This table holds calculated minimum direct gaps for 9 crystals with the cubic perovskite structure. The method was HSE06@PBE, and the program GPAW 26.7.0. The structures used were those relaxed previously with r2SCAN, a separate method. The column for mean atomic mass is obtained from the formula of each crystal and not from the calculations.

\begin{tabular}{lrr}
\hline
crystal & mean atomic mass (u) & minimum direct gap (eV) \\
\hline
KZnF3 & 32.3 & 7.906 \\
BaZrO3 & 55.3 & 5.280 \\
CsHgF3 & 78.1 & 4.970 \\
NaNbO3 & 32.8 & 4.306 \\
PbZrO3 & 69.3 & 3.498 \\
HfGeO3 & 59.8 & 3.034 \\
RbPbBr3 & 106.5 & 2.123 \\
CsGeCl3 & 62.4 & 1.393 \\
CsSnI3 & 126.5 & 0.828 \\
\hline
\end{tabular}

A higher mean atomic mass mostly goes together with a smaller minimum direct gap in this table. Compared with HfGeO3, CsHgF3 has a higher mean atomic mass, 78.1 u against 59.8 u. Its minimum direct gap, however, is larger: 4.970 eV against 3.034 eV. With a mean atomic mass of 32.3 u, KZnF3 is close to NaNbO3 (32.8 u). The minimum direct gap of the two is nonetheless quite different, 7.906 eV for KZnF3 and 4.306 eV for NaNbO3. Of the crystals listed, 3 contain caesium. Their mean minimum direct gap is 2.397 eV, while that of the others is 4.358 eV. The minimum direct gap ranges from 0.828 eV for CsSnI3 to 7.906 eV for KZnF3.